### Calculated band gap on the k-point mesh and net spin moment per atom: crystals that contain oxygen

The table lists band gap on the k-point mesh and net spin moment per atom for 9 crystals that contain oxygen, calculated with r2SCAN in VASP 6.6.1. Geometry relaxation was done separately, with PBE+U. Gaps under 0.1 eV are given as zero. Mean atomic mass is fixed by the formula and is not a calculated quantity.

| crystal | mean atomic mass (u) | gap on the k-point mesh (eV) | net moment per atom (μB) |
|---|---|---|---|
| NiAg6O4 (P6_3mc) | 70.0 | 0.12 | 0.00 |
| Ba3CoRhO6 (C2/c) | 60.9 | 0.26 | 0.36 |
| Sr3FeRu2O9 (Cmcm) | 44.3 | 0.00 | 0.53 |
| Mn3CoAg2O8 (R3m) | 40.5 | 0.51 | 0.00 |
| Ca3LaVO6 (C2/c) | 36.9 | 0.00 | 0.18 |
| CaNbFeO5 (Cc) | 33.6 | 2.27 | 0.00 |
| LiZrNiO4 (Pmc2_1) | 31.6 | 0.59 | 0.00 |
| Ca4Ni2O7 (Cmce) | 30.0 | 0.45 | 0.15 |
| Li3V6O16 (Pm) | 23.3 | 0.00 | 0.04 |

Crystals with a larger band gap on the k-point mesh mostly have a smaller net spin moment per atom. Against the tendency: band gap on the k-point mesh 0.26 eV for Ba3CoRhO6 and 0.00 eV for Li3V6O16, net spin moment per atom 0.36 μB and 0.04 μB. The net spin moment per atom of Ba3CoRhO6 is thus larger despite its larger band gap on the k-point mesh.